The table lists the Young's modulus and density of 11 crystals that contain germanium. All values were calculated with PET-OMat-S in UPET.

```
crystal            Young's modulus (GPa)  density (g/cm³)
PtIrSiGe (P4mm)                    133.8             13.4
Zr4Ir7Ge6 (Im-3m)                  240.5             12.8
NiPd2PtSiGe3 (Pm)                  126.2              9.5
Pd4SiGe3 (Pm)                      119.1              8.6
AuPtGe7Sn (P1)                      62.0              8.5
NiRu3Si3Ge (Pm)                    240.0              7.9
Ni2SiGe (P2_1/m)                   147.6              7.0
Y2Ni2Ge (Immm)                      94.5              6.6
Ag2GePbS4 (C2/m)                    49.9              6.4
SiGe5SnC5 (Pm)                     178.9              5.5
Si5Ge3 (Amm2)                      131.0              3.5
```

At one end of the density column stands PtIrSiGe with 13.4 g/cm³. At the other end stands Si5Ge3 with 3.5 g/cm³. Knowing the Young's modulus of a crystal here says little about its density.